For 14 point defects in crystals that contain oxygen, the maximum shift of a host atom and outward shift of the neighbours given below were calculated at the PET-OMAD-S level using UPET 0.3.1.

```
crystal    crystal structure                                               defect  max. shift of a host atom (Å)  mean outward shift of neighbours (Å)
CaWO4                 I4_1/a                          W vacancy, cell of 23 atoms                            1.0                                 0.560
Ga2CO                   P3m1   Ga vacancy (next to 1 C and 3 O), cell of 35 atoms                            1.0                                 0.496
Sc2CO                  P-6m2   Sc vacancy (next to 2 C and 3 O), cell of 31 atoms                            0.3                                 0.234
Sr2HfTiO6               I4/m                  Sr-on-Ti antisite, cell of 40 atoms                            0.7                                 0.233
AlInCu2O4               P2/m                  In-on-Al antisite, cell of 32 atoms                            0.2                                 0.202
HfTiPb2O6               P4mm  O vacancy (next to 1 Hf and 1 Ti), cell of 29 atoms                            0.3                                 0.121
SrW4O12                Im-3m                          W vacancy, cell of 33 atoms                            0.4                                 0.100
IrO2                P4_2/mnm                         Ir vacancy, cell of 23 atoms                            0.1                                 0.097
Re2MoO9                 Cmmm                  Mo-on-Re antisite, cell of 24 atoms                            0.0                                 0.024
LiInO                 P4/mmm                  In-on-Li antisite, cell of 24 atoms                            0.1                                 0.016
TaNbO5                  Pmm2    Nb-on-Ta antisite (5-fold site), cell of 28 atoms                            0.0                                 0.000
SnSO                   P2_13                          S vacancy, cell of 23 atoms                            0.3                                -0.061
AlHO2                      –     O vacancy (4-fold site), sheet, cell of 31 atoms                            0.1                                -0.069
AlGa2InO6                 R3                  Al-on-In antisite, cell of 40 atoms                            0.2                                -0.166
```

In terms of outward shift of the neighbours, the W vacancy in CaWO4 (0.560 Å) and the Al-on-In antisite in AlGa2InO6 (-0.166 Å) mark the two ends of the range. Crystals with a larger outward shift of the neighbours tend to have a larger maximum shift of a host atom as well. The tendency does not hold for the Mo-on-Re antisite in Re2MoO9 compared with the Al-on-In antisite in AlGa2InO6. Although the outward shift of the neighbours of the Mo-on-Re antisite in Re2MoO9 is larger, 0.024 Å as opposed to -0.166 Å, its maximum shift of a host atom of 0.0 Å is smaller than the 0.2 Å of the Al-on-In antisite in AlGa2InO6.